Results for crystals that contain bismuth: volume per atom, longitudinal speed of sound and elastic constant C12

This table covers 9 crystals that contain bismuth. For each of them it gives the volume per atom, longitudinal speed of sound and elastic constant C12. The values come from PET-OMAD-S calculations run in UPET.

| crystal | structure | volume per atom (Å³) | longitudinal speed of sound (km/s) | C12 (GPa) |
|---|---|---|---|---|
| CsBi | P4/mmm | 38.00 | 2.50 | 3.33 |
| AlIn2Bi2P | I-4m2 | 31.35 | 3.36 | 22.96 |
| TlBiSe2 | R-3m | 28.62 | 2.79 | 23.19 |
| Ca2Mg4Bi3Sb | P3m1 | 28.99 | 3.63 | 25.57 |
| Ga3BiSbP | P3m1 | 26.47 | 3.74 | 35.13 |
| LuScBiSb | R3m | 26.90 | 3.17 | 35.48 |
| Li2NbBiO6 | R-3 | 11.21 | 5.91 | 47.85 |
| Rb2NbBiO6 | Fm-3m | 14.00 | 6.22 | 56.56 |
| PtBiSe | P2_13 | 22.28 | 3.50 | 73.64 |

No crystal in the table exceeds the volume per atom of CsBi, which is 38.00 Å³. None falls below that of Li2NbBiO6, which is 11.21 Å³. Where the elastic constant C12 is higher, the volume per atom is mostly smaller. An exception appears with PtBiSe and Li2NbBiO6. With 73.64 GPa, PtBiSe has the higher elastic constant C12, while Li2NbBiO6 has 47.85 GPa. The volume per atom of PtBiSe, 22.28 Å³, is larger than the 11.21 Å³ of Li2NbBiO6.